This table gives formation energy, density and band gap for 11 crystals that contain indium. None of these values are measured. They come from r2SCAN calculations carried out in VASP. Keep in mind that these calculations say nothing about whether each crystal can be made. Some of them are known only from calculations.

```
crystal	formation energy (eV/atom)	density (g/cm³)	band gap (eV)
Cs2InAgCl6 (Fm-3m)	-1.669	4.0	1.565
In3BP2N2 (P-4m2)	-0.048	5.5	0.000
Be3InAs2P (P-6m2)	-0.082	4.5	0.000
AlIn2Sb3 (P-3m1)	-0.018	6.5	0.000
Al3Ga2In2P7 (I-4m2)	-0.559	3.6	1.882
In2B3P5 (Imm2)	-0.104	4.2	0.314
InAuSn (half-Heusler)	-0.196	9.8	0.000
Ga2InAs3 (P3m1)	-0.407	5.4	0.273
AlGa2InSbAs3 (R3m)	-0.351	5.1	0.000
ScIn3O6 (Pc)	-2.324	6.6	2.470
In2CO3 (P6_3/mcm)	-1.053	5.1	0.000
```

The formation energy is highest for AlIn2Sb3 (-0.018 eV/atom) and lowest for ScIn3O6 (-2.324 eV/atom). Crystals with a higher formation energy mostly have a smaller band gap, though this is a tendency and not a strict rule. In2B3P5 and In2CO3 go against this trend. In2B3P5 has the higher formation energy of the two (-0.104 eV/atom against -1.053 eV/atom), yet its band gap (0.314 eV) is larger than that of In2CO3 (0.000 eV). Of the crystals in the table, 4 contain phosphorus. Their mean formation energy is -0.198 eV/atom, while the others average -0.860 eV/atom.